This table gives 14 crystals that contain cadmium with their bulk modulus and longitudinal speed of sound, calculated in LAMMPS with Stillinger-Weber.

| crystal | structure | bulk modulus (GPa) | longitudinal speed of sound (km/s) |
|---|---|---|---|
| CdTe | P3_121 | 25 | 2.3 |
| Cd2Hg6Te6SeS | Pm | 45 | 3.0 |
| Cd3Hg3Te4Se2 | P3m1 | 46 | 3.2 |
| Cd4HgTe5 | Imm2 | 43 | 3.3 |
| ZnCd3HgTe5 | Cm | 45 | 3.3 |
| Zn3CdHgTe5 | Cm | 48 | 3.4 |
| ZnCd2Te3 | I-4m2 | 46 | 3.5 |
| Cd3HgTe2S2 | Cm | 51 | 3.7 |
| Cd2TeS | P3m1 | 49 | 3.9 |
| Cd6TeSe5 | Cm | 51 | 3.9 |
| Cd3HgSe2S2 | Pmm2 | 58 | 4.1 |
| ZnCd2HgSe2S2 | Aem2 | 63 | 4.2 |
| Zn3CdSe4 | P-4m2 | 62 | 4.3 |
| Cd6TeSeS4 | C222 | 56 | 4.4 |

Crystals with a higher longitudinal speed of sound mostly have a higher bulk modulus, with some exceptions. Cd6TeSeS4 and ZnCd2HgSe2S2 go against this: Cd6TeSeS4 has the higher longitudinal speed of sound (4.4 km/s against 4.2 km/s) but the lower bulk modulus (56 GPa against 63 GPa). Whether each crystal can be made is not shown by calculations of this kind, and some are known only on paper.